Density and volume per atom of crystals that contain ruthenium

Below you will find 13 crystals that contain ruthenium, together with their density and volume per atom. These numbers were calculated using VASP 6.6.1 and r2SCAN.

```
crystal,structure,density (g/cm³),volume per atom (Å³)
TaRu,CsCl type,14.8,15.78
NbRu,CsCl type,10.2,15.80
NbRu,P4/mmm,10.2,15.80
RuBi3,ReO3 type,8.1,37.47
Al7Ru8,C2/m,8.0,13.77
LaRuAsO,P4/nmm,7.5,18.22
AlRu,rock salt,7.1,15.05
Al5Ru3,Pmmm,6.7,13.62
Al2Ru,Fddd,6.2,13.74
Al2Ru,P6/mmm,6.1,13.99
LaRuSi3,I4mm,5.9,18.12
Li2RuN2,P-3m1,5.4,8.77
RuSbS3,cubic perovskite,5.4,19.66
```

Although RuBi3 and Al7Ru8 are almost level in density (8.1 g/cm³ against 8.0 g/cm³), the volume per atom of RuBi3 is 37.47 Å³ and that of Al7Ru8 is 13.77 Å³. There is no clear link between the density and the volume per atom among these crystals. The density of a crystal is its mean atomic mass divided by its volume per atom. With the mass in u and the volume in Å³, multiplying by 1.6605 gives the density in g/cm³.